**Calculated minimum direct gap and mean nearest-neighbour distance for sheets that contain antimony**

These 8 sheets that contain antimony are listed with their minimum direct gap and mean nearest-neighbour distance, which we calculated with MS2 in GPAW.

```
crystal    minimum direct gap (eV)  mean nearest-neighbour distance (Å)
GeSb2S4                       0.46                                2.637
GaSbSe3                       1.27                                2.664
SbAsSe3                       1.02                                2.717
InSbSe3                       1.38                                2.752
GeSb2Se4                      0.43                                2.755
ScSbTeSe2                     0.67                                2.805
BiSbSe3                       1.14                                2.847
GeBiSbTe4                     0.62                                2.962
```

Knowing the minimum direct gap here tells you little about the mean nearest-neighbour distance. The minimum direct gap spans from GeSb2Se4, at 0.43 eV, to InSbSe3, at 1.38 eV.